**Formation energy and lattice parameter a across crystals of space group P4/mmm that contain iron**

In this section we look at 10 crystals of space group P4/mmm that contain iron, whose formation energy and lattice parameter a were calculated with r2SCAN+rVV10 in the unnamed code and are given in the table below.

```
crystal     formation energy (eV/atom)  a (Å)
Sr2TiFeO6                        −2.93  3.870
SrYFe2O5                         −2.57  3.867
SrLaFe2O5                        −2.54  3.930
SrLuFe2O5                        −2.54  3.848
Sr3MgFe2O6                       −2.43  3.973
Sr3ZnFe2O6                       −2.25  3.969
Sr3Fe2CoO6                       −2.20  3.920
Sr3Fe2CuO6                       −2.18  3.940
TiFePb2O6                        −1.99  3.905
Al5Fe3                           −0.21  2.929
```

The lattice parameter a ranges from 2.929 Å for Al5Fe3 up to 3.973 Å for Sr3MgFe2O6. For these crystals, knowing the lattice parameter a tells us little about the formation energy, since the two are not clearly related here.